Using VASP at the SCAN level, the density, band gap and effective hole mass were obtained for 13 crystals that contain indium. They are listed below. The mean atomic mass needs no calculation beyond the formula itself.

| crystal | density (g/cm³) | band gap (eV) | mean atomic mass (u) | hole mass (mₑ) |
|---|---|---|---|---|
| YSc3InN5 (Imm2) | 5.52 | 1.0 | 40.9 | 0.458 |
| Al2InAs3 (I-4m2) | 4.45 | 1.5 | 65.6 | 0.200 |
| AlInAs2 (P-4m2) | 4.78 | 1.1 | 72.9 | 0.155 |
| InBAsP (Pmn2_1) | 5.12 | 0.5 | 57.9 | 0.211 |
| Ga4InP5 (R3m) | 4.29 | 1.5 | 54.9 | 0.274 |
| In2CdS4 (spinel) | 4.82 | 1.7 | 67.2 | 0.960 |
| YScInN3 (I4mm) | 6.21 | 1.1 | 48.5 | 0.404 |
| ScAlIn2O6 (Cm) | 5.59 | 2.8 | 39.8 | 3.199 |
| AlGaIn2N4 (I-4) | 6.11 | 1.3 | 47.8 | 0.409 |
| In2AsP (Pmn2_1) | 5.20 | 0.4 | 83.9 | 0.092 |
| AlGa2In2P5 (R3m) | 4.09 | 1.3 | 55.1 | 0.245 |
| Al2InP3 (I-4m2) | 3.30 | 1.9 | 43.6 | 0.317 |
| InAlSb2 (R3m) | 5.01 | 0.6 | 96.3 | 0.089 |

Where the effective hole mass is larger, the mean atomic mass is mostly lower. The tendency does not hold for In2CdS4 and Ga4InP5. Although In2CdS4 has the larger effective hole mass of the two (0.960 mₑ, 0.274 mₑ), its mean atomic mass of 67.2 u is higher than the 54.9 u of Ga4InP5.